### Films with (100) faces: electron affinity, ionisation energy and band gap

This brief covers 8 films with (100) faces. For each, it gives electron affinity, ionisation energy and band gap. The values come from PBEsol+D3(BJ) calculations run in SIESTA 5.4.2. All crystal structures come from an earlier relaxation with PBE.

| crystal | crystal structure | film | electron affinity (eV) | ionisation energy (eV) | band gap (eV) |
|---|---|---|---|---|---|
| SiGeO4(100) | Cmmm | 12.3 Å | 5.77 | 8.0 | 2.266 |
| SnSiO4(100) | P-42_1m | 6.8 Å | 5.78 | 7.6 | 1.792 |
| Zn5TeSeS3(100) | Imm2 | 8.0 Å | 3.48 | 5.1 | 1.648 |
| MgPbO2(100) | P4/nmm | 9.6 Å | 3.37 | 4.9 | 1.487 |
| Cd5Te2Se3(100) | Imm2 | 9.0 Å | 4.15 | 5.6 | 1.473 |
| GaInO3(100) | C2/m | 19.4 Å | 5.23 | 6.6 | 1.387 |
| In2SeS2(100) | C2 | 19.8 Å | 5.54 | 6.0 | 0.410 |
| GeSnO4(100) | Pmn2_1 | 7.7 Å | 6.30 | 6.5 | 0.190 |

Sorting by electron affinity roughly sorts by ionisation energy too. The crystals with a larger electron affinity mostly show a higher ionisation energy. Compare GeSnO4(100) with SiGeO4(100). The electron affinity of GeSnO4(100) is larger, at 6.30 eV against 5.77 eV. The ionisation energy of GeSnO4(100) is lower, at 6.5 eV against 8.0 eV. This breaks the trend. The 3 crystals that contain selenium have a mean ionisation energy of 5.6 eV. The others average 6.7 eV. At the top of the ionisation energy range is SiGeO4(100), with 8.0 eV. At the bottom is MgPbO2(100), with 4.9 eV.